# Table of calculated minimum direct gap, maximum zone-centre phonon frequency without LO shift, formation energy and volume per atom for crystals of four elements

The following table summarizes the minimum direct gap, maximum zone-centre phonon frequency without LO shift, formation energy and volume per atom calculated for 7 crystals of four elements, where every calculation used PBEsol in GPAW.

| crystal | structure | minimum direct gap (eV) | max. phonon at Γ, no LO shift (cm⁻¹) | formation energy (eV/atom) | volume per atom (Å³) |
|---|---|---|---|---|---|
| Al2Ga2InAs5 | R3m | 0.221 | 365.53 | -0.32 | 23.97 |
| CsNaGeCl6 | F-43m | 1.461 | 312.92 | -1.34 | 29.31 |
| RbK3Na4Se4 | P-43m | 1.996 | 177.06 | -1.00 | 32.32 |
| Na2Li2TeSe | R3m | 2.079 | 278.40 | -0.99 | 24.74 |
| HfTiN2F2 | P-4m2 | 2.370 | 654.43 | -2.13 | 10.50 |
| BaHf2PbO6 | Pmm2 | 3.656 | 741.99 | -2.98 | 14.38 |
| KNa2TlF6 | Fm-3m | 3.783 | 503.75 | -2.20 | 19.15 |

The minimum direct gap ranges from 0.221 eV for Al2Ga2InAs5 to 3.783 eV for KNa2TlF6. In general, a larger minimum direct gap goes along with a lower formation energy in this set. This trend does not hold for every pair, however. Of Na2Li2TeSe and CsNaGeCl6, Na2Li2TeSe has the larger minimum direct gap (2.079 eV against 1.461 eV), yet its formation energy (-0.99 eV/atom) is higher than that of CsNaGeCl6 (-1.34 eV/atom).